### Calculated values: effective electron mass and lattice parameter a of crystals of space group P3m1

This table covers 7 crystals of space group P3m1. For each it gives effective electron mass and lattice parameter a, as calculated with AM05+U using VASP 6.6.1.

```
crystal,electron mass (mₑ),a (Å)
Zn2Cd2SeS3,0.15,3.982
Zn2Pb2SeS3,0.72,3.942
Mg2Zn2SeS3,0.21,3.925
Zn3CdSe2S2,0.14,3.954
BaSrMnSnO6,1.88,5.728
Zn2Hg2SeS3,0.07,3.994
Zn3HgSe2S2,0.11,3.964
```

At 1.88 mₑ, the effective electron mass of BaSrMnSnO6 is the largest here. The effective electron mass of Zn2Hg2SeS3, 0.07 mₑ, is the smallest. The effective electron mass and the lattice parameter a show no clear relation here.